# Elastic constant C33, Debye temperature and elastic constant C13 of crystals of four elements

This table holds 11 crystals of four elements. The elastic constant C33, Debye temperature and elastic constant C13 shown for each were calculated with PET-OMAD-S+D3(BJ) in UPET.

```
crystal      structure  C33 (GPa)  elastic Debye temperature (K)  C13 (GPa)
NaInCd2Se4       I-42m      46.25                          145.5         41
Mg4AsBr3Cl2      P-62m      90.95                          202.9         12
AsPTe2Se           R3m      67.06                          234.5         43
MgZnHgS3          P3m1     110.30                          236.8         48
Zn5Te2Se2S         R3m     115.26                          254.1         39
MgZn5Te3S3        P3m1     108.57                          257.4         39
YInB2N4            R3m      90.79                          487.0         22
Y2ScGaN4          R-3m     356.30                          547.7        102
YAl2InN4           R3m     462.45                          689.7         67
Y2Sc2AlN5          R3m     408.31                          741.3         94
Y2Al5InN8         R-3m     518.26                          779.6         51
```

A higher elastic constant C33 tends to come with a higher Debye temperature here, although the pattern is not strict. Among the exceptions I count MgZnHgS3 and YInB2N4. Here the crystal with the higher elastic constant C33, MgZnHgS3 (110.30 GPa against 90.79 GPa), has the lower Debye temperature (236.8 K against 487.0 K).